Calculations with LDA in CP2K yield the lattice parameter a and band gap of 12 crystals of space group P-42m that contain nitrogen, which the table collects.

| crystal | a (Å) | band gap (eV) |
|---|---|---|
| In4AsP2N | 5.6733 | 0.00 |
| Ga2InSbN4 | 4.7440 | 0.00 |
| YAl2GaN4 | 4.5642 | 2.00 |
| Al2InAsN4 | 4.5768 | 0.00 |
| ScAl2GaN4 | 4.4726 | 3.09 |
| Al2GaAsN4 | 4.5079 | 0.00 |
| ScAl2InN4 | 4.5478 | 2.51 |
| Al2GaInN4 | 4.5307 | 2.09 |
| AlGaIn2N4 | 4.6602 | 0.91 |
| AlGaB2N4 | 3.9357 | 3.37 |
| ScGa2InN4 | 4.6308 | 1.86 |
| In4AsPN2 | 5.4474 | 0.00 |

With 5.6733 Å, In4AsP2N has the largest lattice parameter a of all, while the lattice parameter a of AlGaB2N4, 3.9357 Å, is the smallest in the table. The lattice parameter a and the band gap mostly move in opposite directions: crystals with a larger lattice parameter a usually show a smaller band gap. ScGa2InN4 and Al2GaAsN4 go against this tendency: ScGa2InN4 has the larger lattice parameter a of the two (4.6308 Å against 4.5079 Å), yet its band gap, 1.86 eV, is larger than that of Al2GaAsN4, 0.00 eV. AlGaIn2N4 and Al2InAsN4 form a second exception: AlGaIn2N4 has the larger lattice parameter a (4.6602 Å against 4.5768 Å), yet its band gap is larger (0.91 eV against 0.00 eV). The 8 crystals that contain aluminium have a mean lattice parameter a of 4.4745 Å, the others one of 5.1239 Å.